Here we list 7 crystals that contain oxygen together with their elastic constant C11, shear modulus and elastic constant C12. The values are results of optB86b-vdW calculations that we run in VASP 6.6.1.

```
crystal                    C11 (GPa)  shear modulus (GPa)  C12 (GPa)
ZnO (rock salt)               243.71                 67.7        143
Ca3SnO (Pm-3m)                120.03                 50.5         30
Sr3SnO (Pm-3m)                 98.45                 39.3         24
MgO (rock salt)               301.21                129.1         89
BaSnO3 (cubic perovskite)     275.70                 95.7         81
MgO (wurtzite)                195.15                 44.3        101
ZnO (wurtzite)                195.40                 39.4        118
```

For shear modulus, the values run between 39.3 GPa for Sr3SnO and 129.1 GPa for MgO (rock salt). Most crystals that have a higher shear modulus also show a higher elastic constant C11. One departure is seen for Ca3SnO, whose shear modulus of 50.5 GPa is higher than the 39.4 GPa of ZnO (wurtzite), while its elastic constant C11 of 120.03 GPa is lower than the 195.40 GPa of ZnO (wurtzite). A nearly equal shear modulus (39.3 GPa for Sr3SnO, 39.4 GPa for ZnO (wurtzite)) does not bring a similar elastic constant C11 here, since the values are 98.45 GPa and 195.40 GPa.